For 11 crystals that contain aluminium the table gives maximum zone-centre phonon frequency without LO shift, minimum optical phonon frequency and mean nearest-neighbour distance. The numbers were calculated with PBEsol, run in VASP.

| crystal | structure | max. phonon at Γ, no LO shift (cm⁻¹) | min. optical phonon at Γ (cm⁻¹) | mean nearest-neighbour distance (Å) |
|---|---|---|---|---|
| AlNiAgPt | F-43m | 248.26 | 129.79 | 2.6286 |
| Al2PbTe4 | I422 | 335.65 | -25.53 | 2.7498 |
| Al4NiPt3 | R3 | 373.52 | 99.39 | 2.5080 |
| Al3InP4 | P-4m2 | 450.33 | 75.96 | 2.3931 |
| LiAlSn2O6 | R3 | 678.53 | 151.07 | 1.9671 |
| Sc4AlN5 | R-3m | 689.23 | 127.41 | 2.1885 |
| ScAl3Ga2N6 | C2/m | 705.67 | 161.56 | 2.0365 |
| Ti2AlCuO6 | R3 | 708.76 | 91.19 | 1.9000 |
| AlTlPN | Pmc2_1 | 741.18 | 49.42 | 2.1139 |
| ScAlO3 | R-3c | 752.72 | -203.66 | 1.9120 |
| LuAlO3 | P6_3/mmc | 827.65 | 79.22 | 1.9276 |

The mean nearest-neighbour distance spans from Ti2AlCuO6, at 1.9000 Å, to Al2PbTe4, at 2.7498 Å. Crystals with a larger mean nearest-neighbour distance tend to have a lower maximum zone-centre phonon frequency without LO shift, though not in every case. The trend fails for AlTlPN and LiAlSn2O6. AlTlPN leads in mean nearest-neighbour distance, 2.1139 Å to 1.9671 Å, and yet its maximum zone-centre phonon frequency without LO shift of 741.18 cm⁻¹ is higher than the 678.53 cm⁻¹ of LiAlSn2O6. A minus sign on a phonon frequency here marks an imaginary frequency. If one shows up, this form of the structure is not stable.